Results for single layers that contain sulfur: band gap, ionisation energy and electron affinity

Below are the band gap, ionisation energy and electron affinity of 10 single layers that contain sulfur. All values come from calculations with WC in GPAW. The crystal structures were relaxed beforehand with PBE.

| crystal | band gap (eV) | ionisation energy (eV) | electron affinity (eV) |
|---|---|---|---|
| MoS2 | 1.64 | 6.0 | 4.335 |
| CrSiS3 | 0.91 | 5.9 | 4.965 |
| ZrHf2SeS5 | 0.86 | 6.2 | 5.303 |
| SnSeS | 0.84 | 6.1 | 5.294 |
| ZrSn3S8 | 0.78 | 6.8 | 6.026 |
| MnPtS4 | 0.62 | 6.2 | 5.573 |
| HfSeS | 0.54 | 5.8 | 5.280 |
| MnPtSe2S2 | 0.39 | 5.6 | 5.244 |
| Zr2TiSe2S4 | 0.32 | 5.8 | 5.498 |
| HfSnS4 | 0.27 | 6.6 | 6.335 |

On the whole, the electron affinity and the ionisation energy rise together: where the electron affinity is larger, the ionisation energy is mostly higher too. Compare HfSeS with MoS2: the electron affinity is larger for HfSeS (5.280 eV) than for MoS2 (4.335 eV), while the ionisation energy of HfSeS (5.8 eV) is lower than that of MoS2 (6.0 eV). This is an exception to the tendency. Another case is Zr2TiSe2S4 against SnSeS. With 5.498 eV, Zr2TiSe2S4 has a larger electron affinity than SnSeS, which has 5.294 eV. Even so, the ionisation energy of Zr2TiSe2S4, 5.8 eV, is lower than that of SnSeS, 6.1 eV. No crystal in the table has an ionisation energy above that of ZrSn3S8, which is 6.8 eV, and none has one below that of MnPtSe2S2, which is 5.6 eV.